Crystals that contain magnesium compared by minimum direct gaps

This table holds minimum direct gaps for 11 crystals that contain magnesium. The values come from LDA calculations in CP2K. Geometries were relaxed with r2SCAN in a preceding step. Mean atomic mass comes from the formula, not from the calculations.

| crystal | structure | mean atomic mass (u) | minimum direct gap (eV) |
|---|---|---|---|
| MgSnAs2 | I-42d | 73.21 | 0.45 |
| MgZn8CdSe10 | P3m1 | 72.47 | 0.73 |
| MgZn2CdO4 | Pm | 41.43 | 0.62 |
| Mg5SeS4 | Imm2 | 32.87 | 2.57 |
| MgCd2C3N6 | C2/m | 30.77 | 2.41 |
| MgZnO2 | P3m1 | 30.42 | 1.62 |
| MgCr2O4 | I4_1/amd | 27.47 | 1.21 |
| MgVAsO6 | Cm | 27.35 | 2.07 |
| Mg4ScAlO7 | P6_3/mmc | 21.63 | 3.35 |
| MgSO4 | Cmcm | 20.06 | 5.64 |
| MgB2H8 | P4_2nm | 4.91 | 5.26 |

Where the minimum direct gap is larger, the mean atomic mass is mostly lower. One exception: Mg5SeS4 has a larger minimum direct gap than MgCr2O4 (2.57 eV against 1.21 eV), while its mean atomic mass is higher (32.87 u against 27.47 u).